**The ionisation energy, band gap and electron affinity of films that contain silicon**

For this report I calculated the ionisation energy, band gap and electron affinity of 15 films that contain silicon, using LDA in SIESTA 5.4.2, and the results are gathered in the table below. The geometries come from an earlier relaxation with PBE.

```
crystal	crystal structure	film	ionisation energy (eV)	band gap (eV)	electron affinity (eV)
Al4SiO8(001)	C2/m	22.3 Å	6.88	2.470	4.41
SnSiO4(100)	P-42_1m	6.8 Å	7.81	1.745	6.06
Si3Sn(11-20)	R3m	6.1 Å, H-capped	4.93	1.399	3.53
ZnSiN2(11-20)	R3m	6.2 Å	5.84	1.519	4.32
Si2GeN4(010)	P2_1/m	6.0 Å	6.33	1.460	4.87
Si3Ge(010)	Imm2	12.9 Å, H-capped	4.55	0.507	4.04
Ge2SiN4(010)	P2_1/m	7.6 Å	5.99	0.822	5.17
HfSiO4(110)	I4_1/amd	4.7 Å	8.11	3.751	4.36
Si7Ge(010)	Cmm2	19.0 Å, H-capped	4.52	0.365	4.15
SiC(110)	zinc blende	9.3 Å, H-capped	5.22	1.983	3.24
Si3N4(0001)	P6_3/m	5.9 Å	6.32	2.199	4.12
Si2Ge2SnC(010)	Cm	3.7 Å	4.94	0.708	4.23
SiGe2Sn(11-20)	R3m	6.3 Å, H-capped	4.82	1.171	3.65
SiO2(0001)	P3_221	9.2 Å	8.67	3.648	5.02
SiGeSn2(11-20)	P3m1	6.4 Å, H-capped	5.04	1.537	3.50
```

The data suggest that the band gap tends to increase with the ionisation energy, even if not every crystal follows this. Si2GeN4(010) and SiC(110) are a case where the tendency fails, since Si2GeN4(010) has the higher ionisation energy (6.33 eV compared with 5.22 eV) but a band gap that is smaller (1.460 eV compared with 1.983 eV).